We consider here 6 crystals with the zinc-blende structure, whose band gap and formation energy were computed with PBEsol in the unnamed plane-wave code and are listed in the table that follows.

```
crystal  band gap (eV)  formation energy (eV/atom)
LiF               7.67                      -2.924
KCl               4.84                      -1.887
LiH               4.01                      -0.381
BaO               2.27                      -2.531
PbS               0.63                      -0.281
PbSe              0.53                      -0.266
```

No crystal in the table exceeds PbSe in formation energy (-0.266 eV/atom), and none falls below LiF (-2.924 eV/atom). On the whole, crystals with a larger band gap have a lower formation energy, though the tendency is not without exceptions. Compare KCl with BaO. With 4.84 eV against 2.27 eV, KCl has a larger band gap, yet its formation energy of -1.887 eV/atom is higher than the -2.531 eV/atom of BaO.